### Change in volume per atom, substitution energy and distance to the site's neighbours of point defects in crystals that contain hafnium

The table lists change in volume per atom, substitution energy and distance to the site's neighbours for 18 point defects in crystals that contain hafnium, calculated with PBEsol in Quantum ESPRESSO 7.5.

| crystal | crystal structure | defect | change in volume (%) | substitution energy (eV) | mean distance to neighbours (Å) |
|---|---|---|---|---|---|
| HfW2 | cubic Laves | Sc-doped, cell of 24 atoms | 0.1 | 0.63 | 3.163 |
| Zr3HfSi4S4 | I4mm | Cl-doped, cell of 24 atoms | 0.4 | 0.89 | 2.725 |
| HfTiN2 | P4/mmm | Se-doped, cell of 32 atoms | 4.6 | 3.93 | 2.465 |
| HfZn2O4 | spinel | P-doped, cell of 28 atoms | 3.3 | 5.43 | 2.462 |
| HfTiCN | I-4m2 | Bi-doped, cell of 32 atoms | 3.8 | 7.53 | 2.393 |
| HfTi3N2 | Amm2 | As-doped, cell of 24 atoms | 6.2 | 4.25 | 2.377 |
| Hf4C3N | Cmmm | B-doped, cell of 32 atoms | 1.1 | 3.26 | 2.329 |
| Hf4CN3 | R-3m | B-doped, cell of 32 atoms | 1.2 | 2.57 | 2.288 |
| HfMoN2 | P-6m2 | Nb-doped, cell of 36 atoms | −0.5 | 0.61 | 2.276 |
| ZrHfO4 | P-4m2 | Y-doped, cell of 24 atoms | 1.9 | 2.23 | 2.265 |
| ZrHfN2 | Pmma | C-doped, cell of 32 atoms | 0.5 | 2.11 | 2.263 |
| HfTa2NbN4 | P-6m2 | Zr-doped, cell of 32 atoms | 0.2 | −0.05 | 2.258 |
| Hf4N3 | R3m | Nb-doped, cell of 28 atoms | −0.8 | 0.69 | 2.197 |
| Hf2TiN3 | Immm | C-doped, cell of 30 atoms | 0.5 | 1.65 | 2.184 |
| HfSi4C5 | I-4 | B-doped, cell of 40 atoms | 1.1 | 1.77 | 2.016 |
| Zr3HfO8 | I-42m | Nb-doped, cell of 24 atoms | −0.6 | 3.37 | 2.005 |
| Li2HfMoO6 | R3 | W-doped, cell of 40 atoms | 0.1 | −0.98 | 1.926 |
| ZrHfSi2O8 | I-4m2 | Al-doped, cell of 36 atoms | 1.2 | 2.98 | 1.733 |

Substitution energy ranges from −0.98 eV for W-doped Li2HfMoO6 to 7.53 eV for Bi-doped HfTiCN. The table shows a tendency for change in volume per atom to follow substitution energy. Crystals with a higher substitution energy mostly have a larger change in volume per atom. Nb-doped Zr3HfO8 and C-doped Hf2TiN3 break the pattern. Substitution energy: 3.37 eV for Nb-doped Zr3HfO8, 1.65 eV for C-doped Hf2TiN3. Change in volume per atom: −0.6 % for Nb-doped Zr3HfO8, 0.5 % for C-doped Hf2TiN3, so the change in volume per atom of Nb-doped Zr3HfO8 is smaller. The 4 crystals that contain titanium have a mean substitution energy of 4.34 eV. The others average 1.82 eV. Defects are neutral, and the pure elements serve as the source and sink for exchanged atoms.